## Crystals of space group Fmm2 compared by density of states near the Fermi level, formation energy and volume per atom

This entry covers 11 crystals of space group Fmm2. Their density of states near the Fermi level, formation energy and volume per atom come from PBEsol calculations run in VASP 6.6.1.

| crystal | DOS within 0.2 eV of the Fermi level (states/eV per atom) | formation energy (eV/atom) | volume per atom (Å³) |
|---|---|---|---|
| FeCoNi2B2 | 0.95 | -0.31 | 8.505 |
| FeNi3B2 | 0.79 | -0.31 | 8.539 |
| Fe3NiB2 | 0.75 | -0.34 | 8.661 |
| FeCoPt2B2 | 0.71 | -0.07 | 10.618 |
| Al3CoCu2 | 0.49 | -0.11 | 13.346 |
| NbVWSi6 | 0.32 | -0.51 | 13.489 |
| NbWMoSi6 | 0.28 | -0.54 | 13.688 |
| NbW2Mo2 | 0.48 | -0.05 | 15.861 |
| Zn2Al3In | 0.38 | 0.10 | 17.463 |
| Al4TeSeS2 | 0.10 | -0.43 | 22.569 |
| K2HgSnTe2S2 | 0.12 | -0.51 | 36.483 |

- K2HgSnTe2S2 has the largest volume per atom in the table, at 36.483 Å³, and FeCoNi2B2 the smallest, at 8.505 Å³.
- The volume per atom mostly falls as the density of states near the Fermi level rises.
- NbW2Mo2 does not fit this tendency. Its density of states near the Fermi level is higher than that of NbVWSi6 (0.48 states/eV per atom against 0.32 states/eV per atom), yet its volume per atom is larger (15.861 Å³ against 13.489 Å³).
- On average, the volume per atom comes to 9.081 Å³ for the 4 crystals that contain iron and to 18.986 Å³ for the remaining ones.

These results do not settle whether each crystal can be made in practice, and some of the crystals are purely hypothetical.